**Progress table: elastic constant C33, elastic constant C13 and minimum optical phonon frequency of crystals of three elements**

I have now computed elastic constant C33, elastic constant C13 and minimum optical phonon frequency for 10 crystals of three elements with PET-OMat-S, running UPET 0.3.1, and the results are collected in the following table.

```
crystal            C33 (GPa)  C13 (GPa)  min. optical phonon at Γ (cm⁻¹)
TiW5N6 (P-31m)        805.27     176.97                            121.6
Co2SbP (P-6m2)        217.13     120.94                            128.4
AlCo6W (P-6m2)        369.18     106.71                            106.9
Co2NiCu (P3m1)        323.98      96.23                             88.1
CuAu3Pd (P3m1)        195.39      76.26                             54.0
Mg3Fe3As4 (P-43m)      98.38      41.11                             84.3
Cd5Te2S3 (R3m)         75.37      30.43                             21.6
CaGa2Si2 (P4mm)        56.70      26.99                             40.0
Al2TeSe4 (I4/m)        70.52      11.78                             98.2
Cs6AsP (P-6m2)         22.84       3.76                             31.8
```

On the whole, a higher elastic constant C13 is mostly found in the crystals whose minimum optical phonon frequency is higher. I note an exception in Al2TeSe4 compared with CuAu3Pd: its minimum optical phonon frequency is higher (98.2 cm⁻¹ versus 54.0 cm⁻¹), while its elastic constant C13 is lower (11.78 GPa versus 76.26 GPa). Among these results, Cd5Te2S3 has the lowest minimum optical phonon frequency (21.6 cm⁻¹) and Co2SbP the highest minimum optical phonon frequency (128.4 cm⁻¹).